# Density and volume per atom calculated for crystals of two elements

For 16 crystals of two elements, we calculated the density and volume per atom with r2SCAN, using the unnamed code. The results are collected in the table below. The column for the mean atomic mass is derived from the formula rather than from the calculations.

| crystal | density (g/cm³) | mean atomic mass (u) | volume per atom (Å³) |
|---|---|---|---|
| PtP2 (Pa-3) | 9.1 | 86 | 15.641 |
| MgTe (zinc blende) | 3.7 | 76 | 33.784 |
| Zr3Si (Cu3Au type) | 6.3 | 75 | 19.930 |
| ScN (P6_3/mmc) | 3.7 | 29 | 13.391 |
| DyAl2 (cubic Laves) | 5.9 | 72 | 20.269 |
| AlCu (P3m1) | 5.6 | 45 | 13.498 |
| Ge5Sn7 (P3m1) | 5.5 | 100 | 29.994 |
| LaMg2 (I4_1/amd) | 3.7 | 63 | 28.321 |
| NbN (zinc blende) | 6.6 | 53 | 13.400 |
| LiHf2 (I4/mmm) | 9.6 | 121 | 20.886 |
| HfMo2 (cubic Laves) | 11.4 | 123 | 17.925 |
| TiCu3 (Fm-3m) | 7.9 | 60 | 12.601 |
| Al2Ru (Fddd) | 6.2 | 52 | 13.743 |
| AgMo3 (P2/m) | 10.3 | 99 | 15.996 |
| V3Mo2 (R-3m) | 8.1 | 69 | 14.118 |
| MoP2 (C2/m) | 6.0 | 53 | 14.640 |

Of all entries, MgTe shows the largest volume per atom and TiCu3 the smallest, at 33.784 Å³ and 12.601 Å³ respectively. In general, the mean atomic mass is higher where the volume per atom is larger, with some exceptions. An example that departs from the trend is MgTe. Its volume per atom of 33.784 Å³ lies above the 17.925 Å³ of HfMo2, yet its mean atomic mass is lower: 76 u against 123 u. One more departure from the trend concerns LaMg2 and PtP2, where the crystal with the larger volume per atom, LaMg2 at 28.321 Å³ against 15.641 Å³, does not have the expected mean atomic mass: its value of 63 u is lower than the 86 u found for PtP2.